I ran PBE calculations in GPAW for 12 films that contain cadmium and collected their work function and surface energy in the table below.

```
crystal           crystal structure    film  work function (eV)  surface energy (J/m²)
MgZn2CdO4(010)                 Amm2   4.0 Å                 5.6                  2.386
CdSe(001)                 rock salt  17.2 Å                 5.1                  0.217
MnCdTe2(10-10)                P-3m1   7.3 Å                 4.8                  0.227
CdAuSb(110)            half-Heusler   7.1 Å                 4.5                  0.475
CdAg2(001)                     Immm   9.0 Å                 4.2                  0.833
SrAlCdSi2(11-20)               P3m1   4.3 Å                 4.1                  0.712
YCd2(11-20)                  P6/mmm   9.9 Å                 4.0                  1.024
CdPtPb(100)                  P4/nmm  11.8 Å                 4.0                  0.527
SrCdSi3(100)                   I4mm   9.3 Å                 3.5                  0.507
Li2MgCd(110)                Heusler   4.7 Å                 3.2                  0.585
LiCd(111)                     Fd-3m   7.8 Å                 3.0                  0.645
CaZnCd(010)                    Ima2  12.0 Å                 2.9                  0.789
```

Of all entries, MgZn2CdO4(010) shows the largest work function (5.6 eV), while CaZnCd(010) shows the smallest work function (2.9 eV). There is no consistent pattern linking work function to surface energy among these entries.